**Volume per atom and density of states near the Fermi level of crystals of space group I4_1/amd**

Table 1 lists the volume per atom and density of states near the Fermi level of 8 crystals of space group I4_1/amd. I calculated all values with PBEsol in Quantum ESPRESSO 7.5.

| crystal | volume per atom (Å³) | DOS within 0.2 eV of the Fermi level (states/eV per atom) |
|---|---|---|
| HfNbC2 | 11.58 | 0.27 |
| Ta2N | 12.95 | 0.40 |
| RhO2 | 11.78 | 0.74 |
| V2N | 10.42 | 0.88 |
| VW | 14.38 | 0.91 |
| TiNb | 16.95 | 1.68 |
| TiTa | 17.04 | 1.71 |
| TiV | 14.58 | 1.96 |

In this set, the volume per atom is largest for TiTa and smallest for V2N, at 17.04 Å³ and 10.42 Å³ respectively. The density of states near the Fermi level and the volume per atom broadly go together in this table. A higher density of states near the Fermi level usually comes with a larger volume per atom. An exception is V2N: its density of states near the Fermi level of 0.88 states/eV per atom is higher than that of Ta2N (0.40 states/eV per atom), but its volume per atom is smaller, 10.42 Å³ compared with 12.95 Å³. Of the crystals in the table, 3 contain titanium. Their volume per atom averages 16.19 Å³, against 12.22 Å³ for all others.